## Calculated Fermi velocity, density of states near the Fermi level and volume per atom of crystals of space group I4/mmm

The table below lists the Fermi velocity, density of states near the Fermi level and volume per atom of 11 crystals of space group I4/mmm, all calculated with r2SCAN in VASP 6.6.1.

```
crystal  mean Fermi velocity (×10⁵ m/s)  DOS within 0.2 eV of the Fermi level (states/eV per atom)  volume per atom (Å³)
Zn3Cd                             14.05                                                       0.31                16.336
GaCu2                             11.24                                                       0.24                12.551
LiAl3                             11.17                                                       0.32                15.978
GaAu2                             10.79                                                       0.29                17.076
AlCuPt2                           10.09                                                       0.23                13.774
LiCu3                              9.30                                                       0.29                11.608
PaC2                               3.99                                                       0.75                13.326
GaRu3                              3.70                                                       1.11                13.700
TaAl3                              3.38                                                       0.13                15.621
ThMn2                              2.97                                                       1.07                22.116
ZrF2                               2.73                                                       0.66                12.678
```

The volume per atom spans a range from 11.608 Å³ for LiCu3 up to 22.116 Å³ for ThMn2. The density of states near the Fermi level and the volume per atom do not appear to be related in any clear way for these crystals. Averaged over the 3 crystals that contain copper, the volume per atom comes to 12.644 Å³, compared with 15.854 Å³ for the rest.